The defect formation energy, maximum shift of a host atom and outward shift of the neighbours of 11 point defects in crystals that contain magnesium were calculated with PBEsol, using SIESTA, and are collected in the table.

| crystal | crystal structure | defect | defect formation energy (eV) | max. shift of a host atom (Å) | mean outward shift of neighbours (Å) |
|---|---|---|---|---|---|
| MgZn3S4 | P3m1 | S vacancy (site 1 of 4), +1% biaxial strain in the (0001) plane, cell of 31 atoms | 4.38 | 0.724 | −0.23 |
| MgZn4O5 | R3m | O vacancy (site 3 of 5), cell of 29 atoms | 4.65 | 0.176 | −0.13 |
| Mg2Al3GaO8 | Cm | O vacancy (site 8 of 8), cell of 27 atoms | 5.87 | 0.575 | −0.13 |
| Mg2Si | antifluorite | Si-on-Mg antisite, cell of 24 atoms | 1.73 | 0.124 | −0.12 |
| Mg5Pb | R32 | Pb vacancy, cell of 23 atoms | 0.85 | 0.080 | −0.07 |
| Mg3Zn5Se4S4 | Pm | Zn vacancy (site 4 of 5), cell of 31 atoms | 3.75 | 0.129 | −0.07 |
| MgZnO2 | R-3m | O vacancy, −3% biaxial strain in the (0001) plane, cell of 27 atoms | 5.67 | 0.177 | −0.06 |
| Mg5In | P-62m | Mg vacancy (next to 3 In and 9 Mg), cell of 35 atoms | 0.62 | 0.090 | −0.04 |
| MgZn3O4 | Pm-3m | Zn-on-Mg antisite, cell of 32 atoms | 2.80 | 0.013 | 0.01 |
| MgZnHgTe3 | P3m1 | Hg-on-Zn antisite, cell of 24 atoms | 0.15 | 0.127 | 0.12 |
| MgZn2O3 | P3m1 | Zn vacancy (site 2 of 4), cell of 35 atoms | 6.24 | 0.208 | 0.15 |

- The highest defect formation energy belongs to the Zn vacancy in MgZn2O3 (6.24 eV) and the lowest to the Hg-on-Zn antisite in MgZnHgTe3 (0.15 eV).
- The defect formation energy and the maximum shift of a host atom tend to rise together.
- The Zn-on-Mg antisite in MgZn3O4 and the Hg-on-Zn antisite in MgZnHgTe3 go against this: the Zn-on-Mg antisite in MgZn3O4 has the higher defect formation energy (2.80 eV against 0.15 eV), yet its maximum shift of a host atom is smaller (0.013 Å against 0.127 Å).
- The O vacancy in MgZnO2 and the S vacancy in MgZn3S4 are a further exception. The O vacancy in MgZnO2 has the higher defect formation energy (5.67 eV against 4.38 eV), yet its maximum shift of a host atom of 0.177 Å is smaller than that of the S vacancy in MgZn3S4, which is 0.724 Å.
- For the 5 crystals that contain oxygen, the mean defect formation energy is 5.05 eV. The remaining crystals give 1.91 eV.